# Sheets that contain bismuth compared by layer spacing, band gap and interlayer binding energy

The table below lists the calculated layer spacing, band gap and interlayer binding energy of 7 sheets that contain bismuth. All values were obtained with rev-vdW-DF2 in VASP.

| crystal | form | layer spacing (Å) | band gap (eV) | binding energy of the two layers (J/m²) |
|---|---|---|---|---|
| SnBiSbTe4 | parallel, Te over Te | 15.1103 | 0.633 | 0.18 |
| SnBiSbS4 | parallel, S over Sb | 12.8641 | 0.598 | 0.27 |
| BiSbSe3 | parallel, Se over Sb | 9.8889 | 0.438 | 0.29 |
| Ge2BiSbSe5 | turned 180°, Se over Sb | 16.3197 | 0.352 | 0.31 |
| GeBiSbS4 | turned 180°, S over a deeper S | 12.8401 | 0.000 | 0.33 |
| GeBiSbTe4 | turned 180°, Te over a deeper Te | 14.1614 | 0.000 | 0.34 |
| GeBi2Te3Se | parallel, Te over Bi | 14.2177 | 0.000 | 0.30 |

The 4 crystals that contain germanium have a mean band gap of 0.088 eV, the others one of 0.556 eV. Broadly speaking, band gap and interlayer binding energy move in opposite directions in this table. The tendency does not hold everywhere. For Ge2BiSbSe5, the band gap is 0.352 eV, above the 0.000 eV of GeBi2Te3Se, but the interlayer binding energy of Ge2BiSbSe5, 0.31 J/m², is higher than that of GeBi2Te3Se, 0.30 J/m².